With MACE-MPA-0 in MACE, the elastic constant C33 and transverse speed of sound were calculated for 19 crystals of space group P6_3/mmc. The table collects the results.

| crystal | C33 (GPa) | transverse speed of sound (km/s) |
|---|---|---|
| Ta2Al3C4 | 309.2 | 3.949 |
| Ti3AlC2 | 201.4 | 4.948 |
| Mg2In2O5 | 186.4 | 2.914 |
| Zn4AlGaO7 | 269.0 | 3.064 |
| TiCrN2 | 401.2 | 4.183 |
| AlW4C3 | 383.2 | 2.734 |
| Ti2InGe | 148.4 | 2.151 |
| HfMnSi | 161.5 | 2.731 |
| Ti2Zn | 194.3 | 3.242 |
| LaZnPd2 | 105.2 | 1.867 |
| Mg2AlInO5 | 257.1 | 3.621 |
| ScAuSn | 130.9 | 2.092 |
| Ta4Al3C6 | 371.7 | 3.832 |
| BaAgBi | 34.6 | 1.619 |
| ScZnTl | 125.7 | 2.261 |
| ThHfPd6 | 239.8 | 2.229 |
| SrCuN | 137.8 | 2.600 |
| Mg3Sn | 62.9 | 1.963 |
| MgWN2 | 260.4 | 2.969 |

Sorting by elastic constant C33 brings out a trend: the transverse speed of sound is mostly higher where the elastic constant C33 is higher, even if not in every case. For AlW4C3 and Ti3AlC2 the tendency is reversed: elastic constant C33 383.2 GPa against 201.4 GPa, transverse speed of sound 2.734 km/s against 4.948 km/s, so AlW4C3 has the higher elastic constant C33 but the lower transverse speed of sound. Averaged over the 4 crystals that contain carbon, the transverse speed of sound is 3.866 km/s, against 2.634 km/s for the rest. Of all entries, Ti3AlC2 has the highest transverse speed of sound (4.948 km/s) and BaAgBi the lowest (1.619 km/s).